# Crystals that contain chlorine: calculated volume per atom, band gap and density

For 11 crystals that contain chlorine, we calculated the volume per atom, band gap and density with PBE+D3, using CP2K 2026.2, and the results are collected in the table below. The column for mean atomic mass is derived from each formula and does not depend on the calculations.

<table>
<tr><th>crystal</th><th>structure</th><th>volume per atom (Å³)</th><th>band gap (eV)</th><th>density (g/cm³)</th><th>mean atomic mass (u)</th></tr>
<tr><td>Li2H4BrClO2</td><td>P2_1/m</td><td>11.677</td><td>5.014</td><td>2.350</td><td>17</td></tr>
<tr><td>LiCl</td><td>zinc blende</td><td>20.047</td><td>6.044</td><td>1.756</td><td>21</td></tr>
<tr><td>LiCl</td><td>CsCl type</td><td>17.513</td><td>4.402</td><td>2.010</td><td>21</td></tr>
<tr><td>KClO4</td><td>F-43m</td><td>17.828</td><td>4.825</td><td>2.151</td><td>23</td></tr>
<tr><td>MgCl2</td><td>rutile</td><td>22.533</td><td>4.155</td><td>2.339</td><td>32</td></tr>
<tr><td>CaCl2</td><td>fluorite</td><td>25.254</td><td>4.853</td><td>2.432</td><td>37</td></tr>
<tr><td>InCuCl4</td><td>C2/m</td><td>23.499</td><td>0.318</td><td>3.771</td><td>53</td></tr>
<tr><td>AlAuCl4</td><td>R-3m</td><td>22.032</td><td>0.000</td><td>4.594</td><td>61</td></tr>
<tr><td>LaCuNCl</td><td>R3m</td><td>23.189</td><td>2.158</td><td>4.510</td><td>63</td></tr>
<tr><td>Cs4As3Cl3</td><td>Cm</td><td>43.795</td><td>0.358</td><td>3.271</td><td>86</td></tr>
<tr><td>BiSbSe2Cl2</td><td>P2_1/m</td><td>28.437</td><td>1.378</td><td>5.446</td><td>93</td></tr>
</table>

There is a broad tendency for the band gap to be smaller in crystals whose mean atomic mass is higher. The trend does not hold for BiSbSe2Cl2 and AlAuCl4. Although the mean atomic mass of BiSbSe2Cl2, 93 u, is higher than that of AlAuCl4, 61 u, its band gap is larger, at 1.378 eV against 0.000 eV. Of all the entries, LiCl (zinc blende) reaches the largest band gap, 6.044 eV, whereas AlAuCl4 shows the smallest, 0.000 eV.